### A table of minimum direct gaps for crystals that contain caesium

Here are the minimum direct gaps I calculated for 17 crystals that contain caesium, using PW91 as implemented in FLEUR. I should add that the structures used here had already been relaxed with PBEsol. The column with the mean atomic mass needs no calculation, as it is fixed by the formula.

```json
[
  {"crystal": "CsF", "structure": "rock salt", "mean atomic mass (u)": 76, "minimum direct gap (eV)": 5.789},
  {"crystal": "CsCl", "structure": "CsCl type", "mean atomic mass (u)": 84, "minimum direct gap (eV)": 5.394},
  {"crystal": "CsCl", "structure": "rock salt", "mean atomic mass (u)": 84, "minimum direct gap (eV)": 5.127},
  {"crystal": "CsCl", "structure": "zinc blende", "mean atomic mass (u)": 84, "minimum direct gap (eV)": 4.737},
  {"crystal": "CsCdF3", "structure": "cubic perovskite", "mean atomic mass (u)": 60, "minimum direct gap (eV)": 4.588},
  {"crystal": "CsCl", "structure": "P6_3/mmc", "mean atomic mass (u)": 84, "minimum direct gap (eV)": 4.566},
  {"crystal": "CsBr", "structure": "rock salt", "mean atomic mass (u)": 106, "minimum direct gap (eV)": 4.503},
  {"crystal": "Cs2NaYBr6", "structure": "Fm-3m", "mean atomic mass (u)": 86, "minimum direct gap (eV)": 4.247},
  {"crystal": "Cs2YInBr6", "structure": "Fm-3m", "mean atomic mass (u)": 95, "minimum direct gap (eV)": 2.702},
  {"crystal": "CsCdCl3", "structure": "cubic perovskite", "mean atomic mass (u)": 70, "minimum direct gap (eV)": 2.373},
  {"crystal": "Cs2PtCl6", "structure": "Fm-3m", "mean atomic mass (u)": 75, "minimum direct gap (eV)": 1.982},
  {"crystal": "Cs2CuBiCl6", "structure": "Fm-3m", "mean atomic mass (u)": 75, "minimum direct gap (eV)": 1.796},
  {"crystal": "CsPbBr3", "structure": "cubic perovskite", "mean atomic mass (u)": 116, "minimum direct gap (eV)": 1.554},
  {"crystal": "CsAu", "structure": "CsCl type", "mean atomic mass (u)": 165, "minimum direct gap (eV)": 1.430},
  {"crystal": "Cs2SnBr6", "structure": "Fm-3m", "mean atomic mass (u)": 96, "minimum direct gap (eV)": 1.319},
  {"crystal": "CsPbI3", "structure": "cubic perovskite", "mean atomic mass (u)": 144, "minimum direct gap (eV)": 1.284},
  {"crystal": "CsKGe2Cl6", "structure": "P4/mmm", "mean atomic mass (u)": 53, "minimum direct gap (eV)": 0.606}
]
```

Between the minimum direct gap and the mean atomic mass I can see no clear relation in this table. Of all the crystals in the table, CsF has the largest minimum direct gap, at 5.789 eV, while CsKGe2Cl6 has the smallest, at 0.606 eV.